## Table of densities of states at the Fermi level for crystals of two elements

Using VASP 6.6.1 with PBE, we calculated the densities of states at the Fermi level of 13 crystals of two elements. Here are the numbers. For the structures, we relied on a prior relaxation with PBEsol. The mean atomic mass in the table comes straight from the formula, not from the calculations.

| crystal | structure | DOS at the Fermi level (states/eV per atom) | mean atomic mass (u) |
|---|---|---|---|
| TiTa | CsCl type | 2.10 | 114 |
| Au5As | R32 | 0.31 | 177 |
| TiTa | Cmmm | 1.74 | 114 |
| FeB | Pnma | 0.82 | 33 |
| LiAg3 | P6_3/mmc | 0.32 | 83 |
| TiTa | P3m1 | 1.49 | 114 |
| Cu5As | R32 | 0.33 | 65 |
| NiB | Pnma | 0.39 | 35 |
| BaSi | Cmcm | 0.35 | 83 |
| TiTa | R-3m | 1.49 | 114 |
| TiCo | P4/nmm | 0.98 | 53 |
| MnB | Pnma | 0.55 | 33 |
| Ag5As | R32 | 0.25 | 102 |

The density of states at the Fermi level does not follow the mean atomic mass in any obvious way here. The 4 crystals that contain tantalum have a mean density of states at the Fermi level of 1.71 states/eV per atom, compared with 0.48 states/eV per atom for the others.